Quantum ESPRESSO was used with LDA to calculate band gaps. The calculations cover 11 crystals that contain hafnium. The table below gives the results. The structures used here come from a prior relaxation with PBEsol. Unlike the other values, the mean atomic mass requires no calculation. The formula determines it.

```
crystal       structure  mean atomic mass (u)  band gap (eV)
Sr2HfTiO6          C2/m                 49.76           2.67
HfTi2N3           P-3m1                 52.71           0.00
HfO2           P4_2/mnm                 70.16           3.90
HfSi3C4           P-4m2                 38.85           0.59
BaZrHfPbO6         Pmmm                 71.02           3.38
HfO2             P2_1/c                 70.16           3.92
HfZn2       cubic Laves                103.08           0.00
Zr3HfO8            Cmmm                 48.35           3.31
Zr2Hf3W3C4         P3m1                109.79           0.00
HfNbO4            P-4m2                 55.90           0.00
ZrHfCo4Si4         Cmmm                 61.78           0.00
```

In this table, the mean atomic mass and the band gap show no clear relation. Of the crystals in the table, 6 contain oxygen. Their mean band gap is 2.86 eV. For the rest the mean is 0.12 eV.